### Calculated mean nearest-neighbour distance and surface energy for films with (10-10) faces

All values in the table are calculated results: the mean nearest-neighbour distance and surface energy of 11 films with (10-10) faces, obtained with r2SCAN in VASP 6.6.1.

| crystal | crystal structure | film | mean nearest-neighbour distance (Å) | surface energy (J/m²) |
|---|---|---|---|---|
| CsICl2(10-10) | R-3m | 5.4 Å | 2.801 | 0.115 |
| RhPb(10-10) | P6/mmm | 11.4 Å | 2.747 | 1.110 |
| Ta2NbP3(10-10) | P-62m | 9.9 Å | 2.491 | 2.657 |
| BN(10-10) | wurtzite | 6.6 Å | 1.419 | -0.470 |
| CdSe(10-10) | wurtzite | 3.8 Å | 2.583 | 0.286 |
| InAg3(10-10) | P-3m1 | 5.2 Å | 2.820 | 0.577 |
| AlInAs2(10-10) | P-3m1 | 13.3 Å | 2.609 | 0.569 |
| Mg3Se2S(10-10) | P-3m1 | 13.1 Å | 2.534 | 1.108 |
| TaW6(10-10) | R-3 | 3.4 Å | 2.529 | 3.591 |
| YAuO2(10-10) | P6_3/mmc | 6.1 Å | 2.052 | 0.787 |
| HgTe(10-10) | wurtzite | 8.0 Å | 2.774 | 0.112 |

We looked for a link between the mean nearest-neighbour distance and the surface energy, but in this table there is no clear one. The mean nearest-neighbour distance is almost the same for Mg3Se2S(10-10) (2.534 Å) and TaW6(10-10) (2.529 Å), while the surface energy differs clearly: 1.108 J/m² against 3.591 J/m². Looking at the surface energy, the two ends are TaW6(10-10) (3.591 J/m²) and BN(10-10) (-0.470 J/m²).